Below are 9 films that contain indium with their ionisation energy, mean nearest-neighbour distance, electron affinity and band gap, as calculated using VASP with PBEsol.

```
crystal,crystal structure,film,ionisation energy (eV),mean nearest-neighbour distance (Å),electron affinity (eV),band gap (eV)
AlInP2(11-20),R3m,6.0 Å,5.487,2.39,4.923,0.6
AlIn2P3(010),Cc,3.5 Å,5.530,2.39,3.397,2.1
MgAlInO4(11-20),R3m,4.9 Å,5.648,1.90,3.918,1.7
GaIn2Sb3(11-20),P3m1,4.5 Å,4.839,2.70,3.829,1.0
Sc2InN3(001),Immm,19.2 Å,3.741,2.19,3.318,0.4
Al2GaInP4(11-20),P3m1,3.9 Å,5.848,2.32,3.837,2.0
InTe(010),C2/m,8.8 Å,4.998,2.84,4.483,0.5
GaIn4P5(100),Imm2,8.2 Å,5.256,2.45,4.031,1.2
AlIn2As2P(010),Imm2,18.7 Å,4.989,2.48,4.093,0.9
```

By and large, ionisation energy increases along with band gap across these crystals. Against the tendency, GaIn2Sb3(11-20) shows a larger band gap than AlInP2(11-20) (1.0 eV vs. 0.6 eV), while its ionisation energy is lower (4.839 eV vs. 5.487 eV). Mean ionisation energy: 5.500 eV for the 5 crystals that contain aluminium, 4.708 eV for all others. The highest ionisation energy in the table belongs to Al2GaInP4(11-20) (5.848 eV), the lowest to Sc2InN3(001) (3.741 eV).